### Results for the band gap, elastic constant C33 and elastic constant C44 of crystals that contain bromine

For 7 crystals that contain bromine, the band gap, elastic constant C33 and elastic constant C44 were computed at the rev-vdW-DF2 level with VASP. The values are given in the table.

| crystal | structure | band gap (eV) | C33 (GPa) | C44 (GPa) |
|---|---|---|---|---|
| CoBr2 | CdI2 type | 0.000 | 28.74 | 6.8 |
| FeBr2 | CdI2 type | 0.000 | 28.18 | 6.3 |
| NiBr2 | CdI2 type | 0.420 | 26.95 | 6.5 |
| GeIBr | P3m1 | 2.050 | 22.50 | 7.4 |
| SnBr2 | CdI2 type | 1.797 | 18.91 | 7.4 |
| GePbBr6 | P312 | 0.759 | 18.15 | 0.5 |
| SrIBr | P3m1 | 3.872 | 14.89 | 5.3 |

In general, a higher elastic constant C33 went together with a smaller band gap, although not in every case. Against this tendency, the elastic constant C33 of GeIBr (22.50 GPa) exceeded that of GePbBr6 (18.15 GPa), while the band gap of GeIBr, at 2.050 eV, was larger than that of GePbBr6, at 0.759 eV.